## Point defects in crystals that contain tin and their distance to the site's neighbours and maximum gap near the Fermi level

The table lists the distance to the site's neighbours and maximum gap near the Fermi level of 7 point defects in crystals that contain tin. All values were calculated with rev-vdW-DF2 in VASP.

```
crystal,crystal structure,defect,mean distance to neighbours (Å),max. gap near the Fermi level (eV)
SnBi4Te7,P-3m1,8.33% Pb,3.2288,0.28
Sn4Se5S3,Cm,"Bi-doped, cell of 24 atoms",2.8039,0.30
SnSeS,P3m1,11.1% As,2.7293,0.30
ZrSnSe2S2,P3m1,12.5% Cl,2.7015,0.43
HfSnS4,P3m1,"Sc-doped, cell of 24 atoms",2.5704,0.83
Sn2SeS3,P3m1,"Al-doped, cell of 24 atoms",2.4846,0.43
SnS,Pnma,12.5% Ga,2.4491,0.36
```

The distance to the site's neighbours ranges from 2.4491 Å for SnS with 12.5% Ga to 3.2288 Å for SnBi4Te7 with 8.33% Pb. The distance to the site's neighbours and the maximum gap near the Fermi level tend to move in opposite directions. There may be exceptions. An exception is Sc-doped HfSnS4. Its distance to the site's neighbours of 2.5704 Å is larger than the 2.4491 Å of SnS with 12.5% Ga. Its maximum gap near the Fermi level of 0.83 eV is larger than the 0.36 eV of SnS with 12.5% Ga.